## Crystals that contain phosphorus, density of states near the Fermi level and volume per atom

Below are 11 crystals that contain phosphorus with their density of states near the Fermi level and volume per atom. I computed every value in Quantum ESPRESSO at the LDA level.

```
crystal    structure  DOS within 0.2 eV of the Fermi level (states/eV per atom)  volume per atom (Å³)
Mg2SnPBr3     P4/mmm                                                       0.15                24.258
SnP             I4mm                                                       0.24                21.206
SrRh2P2       I4/mmm                                                       0.56                17.396
AlP        rock salt                                                       0.34                15.617
Mo4As3P           C2                                                       0.66                15.235
TaP          WC type                                                       0.15                15.134
InB3P4         P-4m2                                                       0.11                13.977
HfTiPC        P4/mmm                                                       0.37                13.673
CaNi2P2       I4/mmm                                                       0.41                13.400
AlB3P4          P3m1                                                       0.13                13.166
BP         NiAs type                                                       0.27                 9.925
```

Across this table, the volume per atom shows no clear dependence on the density of states near the Fermi level. I split the table into the 3 crystals that contain boron and the others. The mean density of states near the Fermi level is 0.17 states/eV per atom for the first group and 0.36 states/eV per atom for the second. Of all the crystals here, Mo4As3P has the highest density of states near the Fermi level (0.66 states/eV per atom) and InB3P4 the lowest density of states near the Fermi level (0.11 states/eV per atom).